# Crystals of space group P3m1 that contain nitrogen: density and lattice parameter a

The table lists the density and lattice parameter a of 9 crystals of space group P3m1 that contain nitrogen, all calculated with SevenNet-l3i5+D3(BJ) in SevenNet 0.13.0.

```
crystal  density (g/cm³)  a (Å)
ScAl3N4              3.3  3.196
GaAl3N4              4.0  3.129
AlCuNCl              4.3  3.201
MgGeN2               4.3  3.205
GaAlN2               4.7  3.149
AlGa2N3              5.2  3.164
AlIn2N3              5.9  3.390
GaInN2               6.5  3.370
GaIn3N4              6.6  3.467
```

A larger lattice parameter a usually goes with a higher density, although the trend is not strict. Compare MgGeN2 with AlGa2N3: the lattice parameter a of MgGeN2, 3.205 Å, exceeds that of AlGa2N3, 3.164 Å, yet the density of MgGeN2, 4.3 g/cm³, is lower than the 5.2 g/cm³ of AlGa2N3. Another pair runs against the tendency. Although ScAl3N4 shows the larger lattice parameter a (3.196 Å, compared with 3.149 Å for GaAlN2), its density of 3.3 g/cm³ is lower than that of GaAlN2 (4.7 g/cm³). A mean lattice parameter a of 3.409 Å characterizes the 3 crystals that contain indium, while the remaining crystals average 3.174 Å. The lattice parameter a ranges from 3.129 Å for GaAl3N4 to 3.467 Å for GaIn3N4.